Crystals of space group P-6m2 that contain phosphorus: calculated density, Young's modulus and elastic constant C33

Below are calculated values of the density, Young's modulus and elastic constant C33 for 7 crystals of space group P-6m2 that contain phosphorus, obtained with PBEsol in the unnamed plane-wave code.

```json
[
  {"crystal": "WP2", "density (g/cm³)": 8.42, "Young's modulus (GPa)": 216, "C33 (GPa)": 459},
  {"crystal": "Sr2Au2AsP", "density (g/cm³)": 8.03, "Young's modulus (GPa)": 99, "C33 (GPa)": 84},
  {"crystal": "Ba2Ag2BiP", "density (g/cm³)": 7.05, "Young's modulus (GPa)": 65, "C33 (GPa)": 56},
  {"crystal": "Ba2Ag2SbP", "density (g/cm³)": 6.40, "Young's modulus (GPa)": 73, "C33 (GPa)": 61},
  {"crystal": "Ba2Ag2AsP", "density (g/cm³)": 6.38, "Young's modulus (GPa)": 85, "C33 (GPa)": 72},
  {"crystal": "Sr2NiCuP2", "density (g/cm³)": 5.06, "Young's modulus (GPa)": 120, "C33 (GPa)": 120},
  {"crystal": "K2ZnCdP2", "density (g/cm³)": 3.44, "Young's modulus (GPa)": 59, "C33 (GPa)": 40}
]
```

WP2 stands out with the highest elastic constant C33, 459 GPa, whereas the lowest value, 40 GPa, is found for K2ZnCdP2. The ranking by elastic constant C33 and the ranking by Young's modulus coincide for every crystal in the table. Each step down the group decreases the elastic constant C33, as the series Ba2Ag2AsP 72 GPa, Ba2Ag2SbP 61 GPa, Ba2Ag2BiP 56 GPa shows.